### Calculated volume per atom and density of crystals that contain niobium

We calculate the volume per atom and density of 15 crystals that contain niobium with vdW-DF-C09, using SIESTA, and collect the results in the table below. The column with the mean atomic mass follows from the formula and does not depend on the calculations.

```
crystal             volume per atom (Å³)  mean atomic mass (u)  density (g/cm³)
HfNbMoN3 (Imm2)                    10.85                 68.23             10.4
Ta3NbN4O4 (Cm)                     13.46                 62.98              7.8
Nb3Si (Cu3Au type)                 16.48                 76.70              7.7
NbWN2Cl2 (Cm)                      14.78                 62.61              7.0
NbB2 (P6/mmm)                       9.18                 38.18              6.9
Ti3NbN4 (Pm-3m)                     9.73                 36.57              6.2
Nb2TeSe2S (P3m1)                   22.37                 83.90              6.2
TaNbO5 (Pm)                        13.85                 50.55              6.1
Li2TaNbO6 (R-3)                    10.64                 38.37              6.0
TaNb2PO10 (Pm)                     13.01                 39.84              5.1
KScNb2O6 (I-42m)                   12.02                 36.59              5.1
NbCrO4 (I-4m2)                     11.83                 34.82              4.9
NbInP2Cl2 (P2/m)                   21.42                 56.76              4.4
ScNbP2Cl2 (Pm)                     18.26                 45.12              4.1
Li6NbAsO8 (P2)                      9.06                 21.09              3.9
```

- Nb2TeSe2S has the largest volume per atom in the table, 22.37 Å³, and Li6NbAsO8 has the smallest, 9.06 Å³.
- As the volume per atom rises, the mean atomic mass tends to rise too.
- Compare ScNbP2Cl2 and HfNbMoN3: the volume per atom is 18.26 Å³ for ScNbP2Cl2 and 10.85 Å³ for HfNbMoN3, while the mean atomic mass is 45.12 u and 68.23 u. So ScNbP2Cl2 has the larger volume per atom but a lower mean atomic mass.
- HfNbMoN3 and Li2TaNbO6 have nearly the same volume per atom (10.85 Å³ and 10.64 Å³) but clearly different mean atomic masses: 68.23 u and 38.37 u.